# Crystals that contain strontium, calculated volume per atom and density

The table below lists the volume per atom and density of 17 crystals that contain strontium, calculated with revPBE in SIESTA 5.4.2. We did not compute the mean atomic mass. It was obtained from the chemical formula.

```
crystal            structure  volume per atom (Å³)  density (g/cm³)  mean atomic mass (u)
BaSr3                  Fm-3m                 54.53             3.05                100.05
Ba3Sr                  Fm-3m                 57.02             3.64                124.90
SrO2                    Cmcm                 18.05             3.67                 39.87
SrCaTi2O6             P4/mmm                 12.20             4.35                 31.94
SrZrO3      cubic perovskite                 14.83             5.08                 45.37
BaSrTi2O6                R3m                 13.21             5.24                 41.67
BaSrTi2O6               Pmm2                 13.07             5.29                 41.67
SrCuOF                P4/nmm                 14.41             5.36                 46.54
SrCuSb              P6_3/mmc                 27.48             5.50                 90.98
SrHfP2                  R-3m                 23.20             5.87                 82.01
Sr2HfTiO6             P4/mmm                 13.49             6.13                 49.76
Sr2TiTaO6              Fm-3m                 13.10             6.34                 50.01
Sr3Hf2NbO9             P-3m1                 14.26             6.65                 57.12
SrAg4As2                R-3m                 22.42             7.08                 95.56
SrAg4Sb2                R-3m                 25.01             7.23                108.95
Sr3Hf2TaO9             P-3m1                 14.23             7.35                 62.99
SrYPt4C4                F222                 14.84            11.25                100.49
```

The volume per atom ranged from 12.20 Å³ for SrCaTi2O6 to 57.02 Å³ for Ba3Sr. There was a general trend in the table for the mean atomic mass to be higher when the volume per atom was larger.

Comparing SrO2 with Sr2TiTaO6 gave an exception. SrO2 had a larger volume per atom, 18.05 Å³ against 13.10 Å³, and still a mean atomic mass that was lower, 39.87 u against 50.01 u. We split the table into the 10 crystals that contain oxygen and the rest. Their mean volumes per atom were 14.09 Å³ and 32.07 Å³. Although their volumes per atom were close, 14.83 Å³ for SrZrO3 and 14.84 Å³ for SrYPt4C4, the mean atomic mass differed clearly: 45.37 u against 100.49 u.

Volumes from revPBE tend to be slightly larger than measured ones, which makes the densities slightly too low.